### Data for films that contain cobalt: net spin moment per atom, surface energy and density of states near the Fermi level

The 8 films that contain cobalt below are listed with their net spin moment per atom, surface energy and density of states near the Fermi level, computed by PBE in Quantum ESPRESSO.

| crystal | crystal structure | film | net moment per atom (μB) | surface energy (J/m²) | DOS within 0.2 eV of the Fermi level (states/eV per atom) |
|---|---|---|---|---|---|
| CoPt(11-20) | R-3m | 6.8 Å | 1.2 | 2.000 | 1.3 |
| CoNi2Cu3(110) | Pmmm | 6.2 Å | 0.5 | 1.675 | 1.0 |
| Co3Se4(001) | C2/m | 5.4 Å | 0.2 | 0.689 | 0.9 |
| Al2CoRh(110) | P4/mmm | 6.2 Å | 0.1 | 1.979 | 0.6 |
| Ta2CoMo(110) | Heusler | 8.9 Å | 0.1 | 2.505 | 0.8 |
| CoNiB(110) | Fmmm | 7.2 Å | 0.4 | 2.469 | 1.0 |
| Fe2Co2Ni(001) | C2/m | 5.5 Å | 2.0 | 2.567 | 1.4 |
| Fe2CoAu(110) | Pmmm | 4.3 Å | 1.9 | 1.474 | 1.1 |

A larger net spin moment per atom mostly goes with a higher density of states near the Fermi level in these crystals. An exception is Fe2CoAu(110): its net spin moment per atom is larger than that of CoPt(11-20) (1.9 μB against 1.2 μB), yet its density of states near the Fermi level is lower (1.1 states/eV per atom against 1.3 states/eV per atom).